# Calculated density of states near the Fermi level and work function of films that contain lead

The table below lists the density of states near the Fermi level and work function of 16 films that contain lead, all calculated with PBE in VASP.

```
crystal           crystal structure                     film  DOS within 0.2 eV of the Fermi level (states/eV per atom)  work function (eV)
YAgPb(10-10)                  P-62m                   19.6 Å                                                      0.279                3.12
LiPb(110)                 CsCl type                    5.0 Å                                                      0.645                3.45
GePb4C3(11-20)                 P3m1                    5.9 Å                                                      0.352                3.52
Sc2Pb(10-10)                      –   9 Å, Sc at the surface                                                      1.642                3.55
Li2Ag3Pb5(110)                    –  13 Å, Li at the surface                                                      0.343                3.57
AuRhPb4(100)                   I422                   14.2 Å                                                      0.556                3.70
Ge4Sn3Pb(100)                     –  11 Å, Pb at the surface                                                      0.388                3.81
ZnPb(110)                 CsCl type                   12.9 Å                                                      0.537                3.82
PdPb2(100)                   I4/mcm                   10.5 Å                                                      0.654                3.86
AgPb(110)                         –  13 Å, Ag at the surface                                                      0.407                3.91
CdRh2Pb3(110)                  Fmm2                   10.0 Å                                                      0.708                4.03
RhPb2(101)                   I4/mcm                    4.5 Å                                                      0.836                4.04
WPb2(0001)                   P6_222                   10.2 Å                                                      0.912                4.13
MnCoPb(11-20)              P6_3/mmc                    9.0 Å                                                      1.030                4.18
Si3Sn2Pb3(11-20)               P3m1                    6.6 Å                                                      0.274                4.20
Si2Ge3Pb(11-20)                P3m1                    6.2 Å                                                      0.376                4.45
```

There is no clear pattern linking the density of states near the Fermi level to the work function in this table. Of all crystals in the table, Si2Ge3Pb(11-20) has the largest work function (4.45 eV) and YAgPb(10-10) the smallest work function (3.12 eV).